## Formation energy and volume per atom for crystals that contain gallium

The table lists the formation energy and volume per atom of 11 crystals that contain gallium, calculated with PBE+D4 in CP2K. Mean atomic mass: taken from the formula, not from the calculations.

```
crystal      structure  formation energy (eV/atom)  volume per atom (Å³)  mean atomic mass (u)
GaInO2           P-6m2                       -1.24                  14.8                    54
Al3Ga3AsN5          Cm                       -0.75                  12.6                    36
GaInS2           P-6m2                       -0.67                  23.5                    62
Al3Ga4P3N4          Cm                       -0.63                  14.4                    36
AlGa3As2P2          Cm                       -0.41                  21.5                    56
CaGa5            F-43m                       -0.16                  19.8                    65
Ga4PN3            Imm2                       -0.13                  13.6                    44
GaIn2SbAs2       I-4m2                       -0.13                  28.8                    95
Al2GaIn2Sb5         Cm                       -0.08                  31.4                    96
Ga5In2Sb5N2         Cm                       -0.02                  22.1                    87
GaInSbN           P3m1                        0.10                  21.9                    80
```

The mean atomic mass tends to be higher where the volume per atom is larger. An exception: the volume per atom of GaInS2 is larger than that of GaInSbN (23.5 Å³ against 21.9 Å³), but its mean atomic mass is lower (62 u against 80 u). Range of the volume per atom: from 12.6 Å³ for Al3Ga3AsN5 to 31.4 Å³ for Al2GaIn2Sb5. Mean volume per atom: 26.1 Å³ for the 4 crystals that contain antimony, 17.2 Å³ for the rest.